For 8 crystals of three elements, the table gives the band gap and volume per atom, as calculated with r2SCAN+D4 in the unnamed code.

\begin{tabular}{lrr}
\hline
crystal & band gap (eV) & volume per atom (Å³) \\
\hline
ThSiO4 (I4\_1/amd) & 5.6 & 13.40 \\
SrZnO2 (Pnma) & 2.8 & 13.62 \\
Zn3CdSe4 (I-42m) & 1.8 & 23.28 \\
GaAlAs2 (P-4m2) & 1.5 & 22.58 \\
SrCu2O3 (Pmmn) & 0.0 & 13.04 \\
InAu3O2 (Cmme) & 0.0 & 18.72 \\
Li3InO2 (Cmme) & 0.0 & 13.89 \\
ZnHgO2 (P3m1) & 0.0 & 14.11 \\
\hline
\end{tabular}

In this table, band gap and volume per atom show no clear relation.